Computed effective hole mass, minimum direct gap and effective electron mass of crystals that contain zirconium

The table lists the effective hole mass, minimum direct gap and effective electron mass of 9 crystals that contain zirconium, calculated with PBEsol in CP2K 2026.2. The crystal structures were relaxed with r2SCAN before these calculations. The column for mean atomic mass is derived from the formula of each crystal and involves no calculation.

| crystal | mean atomic mass (u) | hole mass (mₑ) | minimum direct gap (eV) | electron mass (mₑ) |
|---|---|---|---|---|
| ZrTiPb2O6 (Fm-3m) | 64.95 | 0.421 | 2.3 | 0.7 |
| MgZrN2 (P3m1) | 35.89 | 0.544 | 2.9 | 0.8 |
| ZrSn2Pb3O9 (Pmm2) | 72.95 | 0.713 | 1.8 | 0.4 |
| BaZrTi2O7 (Imma) | 39.66 | 0.727 | 2.4 | 0.8 |
| ZrAl2PbO6 (R32) | 44.84 | 1.163 | 2.7 | 1.3 |
| Sr2ZrPbO6 (Fm-3m) | 56.97 | 1.280 | 2.8 | 0.4 |
| ZrHfTi2O8 (Cm) | 41.12 | 1.710 | 3.0 | 0.8 |
| ZrHfTi2O8 (Pm) | 41.12 | 1.846 | 3.4 | 1.3 |
| ZrHfGe2O8 (Cm) | 45.25 | 2.309 | 3.8 | 0.5 |

There is a positive tendency: where the effective hole mass is larger, the minimum direct gap is usually larger. BaZrTi2O7 is an exception to this: its effective hole mass is larger than that of MgZrN2 (0.727 mₑ against 0.544 mₑ), yet its minimum direct gap is smaller (2.4 eV against 2.9 eV). ZrHfGe2O8 shows the largest minimum direct gap in the table (3.8 eV). The smallest minimum direct gap belongs to ZrSn2Pb3O9 (1.8 eV). Averaged over the 3 crystals that contain hafnium, the minimum direct gap is 3.4 eV. For the rest of the table the mean is 2.5 eV.